Each of the 10 films that contain silicon in the table has its band gap, ionisation energy and electron affinity from a calculation with PBE0@PBE, run in GPAW. The geometries are those obtained by relaxing each crystal with PBEsol.

| crystal | crystal structure | film | band gap (eV) | ionisation energy (eV) | electron affinity (eV) |
|---|---|---|---|---|---|
| SiO2(0001) | P3_221 | 5.5 Å | 6.191 | 10.0 | 3.85 |
| LaTaSi2O8(100) | I-4m2 | 6.9 Å | 5.837 | 8.8 | 3.00 |
| SiGeO4(010) | Cmmm | 6.1 Å | 5.148 | 9.7 | 4.58 |
| MgSiN2(010) | Pna2_1 | 9.7 Å | 4.958 | 6.8 | 1.85 |
| SiS2(110) | I-42d | 11.4 Å | 4.268 | 7.9 | 3.60 |
| SnSiO4(100) | Pmn2_1 | 5.9 Å | 3.856 | 9.3 | 5.43 |
| Si2Ge2PN3O2(100) | – | 10 Å, P at the surface | 3.726 | 6.7 | 2.99 |
| SiGe(010) | Cm | 3.9 Å, H-capped | 3.490 | 5.8 | 2.29 |
| Si3Ge(11-20) | R3m | 5.8 Å, H-capped | 2.798 | 5.5 | 2.72 |
| ZrSiC2(11-20) | P6_3mc | 8.2 Å | 2.332 | 4.4 | 2.05 |

The band gap ranges from 2.332 eV for ZrSiC2(11-20) to 6.191 eV for SiO2(0001). Crystals with a larger band gap mostly have a higher ionisation energy as well.

MgSiN2(010) and SnSiO4(100) go against the tendency. With 4.958 eV against 3.856 eV, the band gap of MgSiN2(010) is larger, while its ionisation energy, 6.8 eV, is lower than that of SnSiO4(100), 9.3 eV. The 5 crystals that contain oxygen have a mean band gap of 4.952 eV, the others one of 3.569 eV.